## The Debye temperature, volume per atom and Young's modulus of crystals with the spinel structure that contain selenium

For 7 crystals with the spinel structure that contain selenium, the Debye temperature, volume per atom and Young's modulus were computed with PET-OMat-S in UPET, and the results appear in the table.

```
crystal	elastic Debye temperature (K)	volume per atom (Å³)	Young's modulus (GPa)
ZnFe2Se4	270	19.15	75.33
Cr2NiSe4	220	19.49	50.02
Cr2CdSe4	245	22.90	63.75
Al2CdSe4	268	23.56	68.02
Sc2FeSe4	216	23.97	43.38
In2CdSe4	176	27.74	39.06
Y2CdSe4	206	29.38	47.74
```

The volume per atom and the Debye temperature tended to move in opposite directions in this table. One exception was Al2CdSe4 compared with Cr2NiSe4. Its volume per atom was larger, at 23.56 Å³ versus 19.49 Å³, but its Debye temperature, at 268 K, was higher than the 220 K of Cr2NiSe4. The largest volume per atom belonged to Y2CdSe4 (29.38 Å³), the smallest to ZnFe2Se4 (19.15 Å³). Among the 4 crystals that contain cadmium, the volume per atom averaged 25.89 Å³, against 20.87 Å³ among the rest.